Logged here are 17 crystals that contain oxygen with their band gap and formation energy, computed at the PBE level using CP2K 2026.2. No calculation was needed for the mean atomic mass, which is fixed by the formula.

```
crystal        structure  mean atomic mass (u)  band gap (eV)  formation energy (eV/atom)
BaCaZr2O6          Fm-3m                  45.6           3.15                      −3.209
YNbO4             I4_1md                  41.0           2.75                      −3.039
ZrHf2GeO8           C222                  54.1           3.73                      −2.978
SrTa2PbO6          Fm-3m                  75.3           0.00                      −2.523
Sr3Ti2SnO9        P4/mmm                  41.4           1.79                      −2.769
Sr2TiSnO6         P4/mbm                  43.8           1.94                      −2.610
GaInCu2O4           P2/m                  47.0           0.21                      −1.153
GaInAg2O4           P2/m                  58.0           0.18                      −1.073
Si2GeSn3O12           P1                  37.6           2.38                      −1.700
Zr2HfTiSi4O16         C2                  32.4           2.40                      −2.951
ZrHfSn2O8            I-4                  52.9           2.91                      −2.399
Cs2Al2SO3           R-3m                  50.0           3.44                      −2.196
WMoTeO9             Amm2                  45.9           0.29                      −1.380
Zn2Al3InO8            Cm                  32.5           2.12                      −2.243
SrZrO3               R3m                  45.4           3.51                      −3.248
Zr2AlTlO6           Amm2                  51.0           2.84                      −2.629
SrIr2PbO6         Pmn2_1                  77.5           0.00                      −1.190
```

By and large, the band gap falls as the formation energy rises. Crystals whose formation energy is higher tend to have a band gap that is smaller. Cs2Al2SO3 goes against this: its formation energy is higher than that of Sr3Ti2SnO9 (−2.196 eV/atom against −2.769 eV/atom), yet its band gap is larger (3.44 eV against 1.79 eV).